## Computed band gap and ionisation energy of films that contain sulfur

This table gives the band gap and ionisation energy of 7 films that contain sulfur. The values are results of calculations with PBE in SIESTA. A prior relaxation with LDA provided the crystal structures.

| crystal | crystal structure | film | band gap (eV) | ionisation energy (eV) |
|---|---|---|---|---|
| LiAgS(100) | Cmcm | 9.0 Å | 2.20 | 5.098 |
| Zr2SN2(11-20) | P6_3/mmc | 7.1 Å | 1.66 | 5.523 |
| Ti3S2O4(001) | – | 9 Å, S at the surface | 0.52 | 5.959 |
| Zr2HfS6(11-20) | P-3m1 | 9.3 Å | 0.49 | 5.072 |
| Pt2TeSeS2(010) | Cm | 3.8 Å | 0.47 | 4.793 |
| KMo3S3(0001) | P6_3/m | 8.8 Å | 0.18 | 4.141 |
| NaNbSeS(11-20) | P-6m2 | 8.5 Å | 0.15 | 3.405 |

Of all entries, LiAgS(100) has the largest band gap (2.20 eV). At the other end stands NaNbSeS(11-20), with 0.15 eV. The ionisation energy and the band gap tend to rise together. Where the ionisation energy is higher, the band gap is mostly larger too. Compare Ti3S2O4(001) and LiAgS(100). The ionisation energy of Ti3S2O4(001) is higher, at 5.959 eV against 5.098 eV. Yet its band gap is smaller: 0.52 eV against 2.20 eV. In ionisation energy, LiAgS(100) and Zr2HfS6(11-20) are nearly alike, at 5.098 eV and 5.072 eV. In band gap they differ clearly, at 2.20 eV and 0.49 eV.